# Volume per atom and net spin moment per atom of crystals of three elements

Calculations with PBE in VASP gave volume per atom and net spin moment per atom for 9 crystals of three elements. The results are listed below.

| crystal | structure | volume per atom (Å³) | net moment per atom (μB) |
|---|---|---|---|
| LuNi2C | P6_222 | 12.6 | 0.00 |
| ScAl7Ni5 | Imm2 | 13.7 | 0.00 |
| La2Co2Sn | Cmce | 22.1 | 0.00 |
| Zr2MnP2 | P6_3/mmc | 16.2 | 0.19 |
| CoCu6Pt | P-6m2 | 12.5 | 0.19 |
| BaMn4Sb12 | Im-3 | 24.3 | 0.35 |
| FeCu3Sb2 | P4mm | 16.5 | 0.45 |
| Co2CuRu | P-6m2 | 12.0 | 0.65 |
| TiBrCl | P4/nmm | 22.6 | 0.67 |

For the 3 crystals that contain copper, the net spin moment per atom averages 0.43 μB. For the remaining crystals it averages 0.20 μB. The volume per atom varies without clear relation to the net spin moment per atom.

Compared with measurement, PBE usually overestimates volumes slightly. Densities are underestimated slightly as a result.